Crystals of space group R-3m: elastic constant C12, elastic constant C33 and formation energy

Using PET-MAD-S 1.6 as implemented in UPET, the elastic constant C12, elastic constant C33 and formation energy were calculated for 17 crystals of space group R-3m. The results are shown below. Unlike the other columns, the mean atomic mass comes straight from the formula and not from the calculations.

| crystal | C12 (GPa) | mean atomic mass (u) | C33 (GPa) | formation energy (eV/atom) |
|---|---|---|---|---|
| Cs2Rb2PCl | 7.9 | 83.86 | 15 | -0.9300 |
| Tl2BrCl | 13.1 | 131.03 | 22 | -1.1366 |
| LiSbTe2 | 17.5 | 95.97 | 47 | -0.5130 |
| AlInTe2 | 28.2 | 99.25 | 50 | -0.3975 |
| NaSbF4 | 50.4 | 36.79 | 65 | -2.5699 |
| SnPb6S7 | 32.0 | 113.31 | 78 | -0.6664 |
| HgPb3S4 | 99.8 | 118.80 | 85 | -0.5442 |
| Al7Pb | 59.3 | 49.51 | 114 | 0.1661 |
| ZrZn2AuPd4 | 130.3 | 105.58 | 201 | -0.5273 |
| ScHfH4 | 67.1 | 37.91 | 203 | -0.6246 |
| TaMoSi2 | 106.8 | 83.27 | 212 | 0.1123 |
| AuPt | 158.2 | 196.03 | 221 | 0.0279 |
| Cu3Pt2 | 126.0 | 116.16 | 271 | -0.0466 |
| LaY4N5 | 73.6 | 56.46 | 289 | -1.9134 |
| ZrMoN2 | 192.3 | 53.80 | 347 | -1.0677 |
| Sc3In2N5 | 105.0 | 43.45 | 387 | -1.3052 |
| Al2In5N7 | 149.5 | 51.87 | 431 | -0.2690 |

If we order the crystals by elastic constant C12, the elastic constant C33 mostly increases along the list as well. Check ZrZn2AuPd4 and LaY4N5 for yourself. ZrZn2AuPd4 has the higher elastic constant C12 (130.3 GPa, against 73.6 GPa for LaY4N5), yet its elastic constant C33 (201 GPa) is lower than that of LaY4N5 (289 GPa). Another exception is found when we compare AuPt with Sc3In2N5. The elastic constant C12 of AuPt is higher, 158.2 GPa against 105.0 GPa, but its elastic constant C33 is lower: 221 GPa for AuPt and 387 GPa for Sc3In2N5.